# Films that contain zinc: band gap and ionisation energy

The table below lists band gap and ionisation energy for 15 films that contain zinc. These are calculated values, obtained with LDA using Quantum ESPRESSO 7.5.

| crystal | crystal structure | film | band gap (eV) | ionisation energy (eV) |
|---|---|---|---|---|
| MgZnF4(100) | Cmmm | 9.7 Å | 4.3 | 9.0 |
| InGaZnO4(11-20) | R3m | 6.6 Å | 1.7 | 6.6 |
| Zn2GeS4(101) | I-42m | 9.3 Å | 2.5 | 6.4 |
| MgZn4S5(11-20) | R3m | 5.7 Å | 2.4 | 6.1 |
| ScZnAlO4(11-20) | R3m | 8.0 Å | 3.1 | 6.1 |
| MgZn2S3(010) | Cc | 5.7 Å | 2.5 | 6.0 |
| MgZn2O3(11-20) | P3m1 | 6.4 Å | 1.9 | 6.0 |
| ZnGeN2(100) | Pna2_1 | 5.4 Å | 1.5 | 5.9 |
| Zn2CdSe3(11-20) | P3m1 | 4.0 Å | 2.1 | 5.9 |
| ZnCdSe2(11-20) | R3m | 8.1 Å | 1.5 | 5.9 |
| Zn5TeSe4(11-20) | R3m | 6.0 Å | 1.7 | 5.7 |
| Zn4CdSe5(100) | I-4m2 | 6.0 Å | 1.6 | 5.7 |
| Mg3ZnS4(110) | P4/mmm | 12.7 Å | 1.2 | 5.4 |
| ZnTe(110) | zinc blende | 12.7 Å | 1.7 | 5.2 |
| LiZnSb(11-20) | P6_3mc | 8.7 Å | 0.6 | 4.2 |

In most cases, a crystal whose ionisation energy is higher also has a band gap that is larger. InGaZnO4(11-20) and MgZn2S3(010) are a case where the trend breaks. Although InGaZnO4(11-20) has the higher ionisation energy, at 6.6 eV versus 6.0 eV, its band gap is smaller, at 1.7 eV versus 2.5 eV. Of all the entries, MgZnF4(100) comes out with the largest band gap (4.3 eV) and LiZnSb(11-20) with the smallest (0.6 eV).